Calculations with r2SCAN in VASP gave the density, mean nearest-neighbour distance and formation energy listed here. The table holds 13 crystals that contain iridium. The mean atomic mass is not a calculated result. It follows from the formula.

| crystal | mean atomic mass (u) | density (g/cm³) | mean nearest-neighbour distance (Å) | formation energy (eV/atom) |
|---|---|---|---|---|
| IrPb (CsCl type) | 199.71 | 17.299 | 2.9202 | 0.605 |
| GaIr3 (Cu3Au type) | 161.60 | 18.759 | 2.7248 | -0.057 |
| Al2PtIr (Heusler) | 110.32 | 13.131 | 2.6267 | -0.956 |
| LaIrGe3 (I4mm) | 109.80 | 9.127 | 2.5957 | -0.792 |
| Cu3Ir (Cu3Au type) | 95.71 | 12.938 | 2.5899 | 0.103 |
| CuIr (CsCl type) | 127.88 | 16.487 | 2.5577 | 0.296 |
| RhIrMo6 (P-4m2) | 108.85 | 11.800 | 2.5548 | -0.048 |
| Ir3TeSe5 (Cm) | 122.12 | 9.911 | 2.4993 | -0.394 |
| Fe4Ni4Ir (I4/mmm) | 72.26 | 10.232 | 2.4855 | -0.052 |
| AlCuIr (Imma) | 94.25 | 12.140 | 2.4617 | -0.289 |
| PdIrSi2 (Pmc2_1) | 88.70 | 10.126 | 2.4145 | -0.667 |
| Na2IrO3 (C2/m) | 47.70 | 7.025 | 2.1207 | -1.403 |
| IrRuMo2O8 (P2/m) | 51.10 | 7.761 | 1.9593 | -1.583 |

IrPb has the highest formation energy, at 0.605 eV/atom. IrRuMo2O8 has the lowest, at -1.583 eV/atom. Crystals with a higher density mostly have a higher formation energy as well. Al2PtIr and Fe4Ni4Ir are one exception. The density of Al2PtIr is higher (13.131 g/cm³ against 10.232 g/cm³). But its formation energy is lower (-0.956 eV/atom against -0.052 eV/atom). The mean formation energy is 0.037 eV/atom for the 3 crystals that contain copper, and -0.535 eV/atom for the others.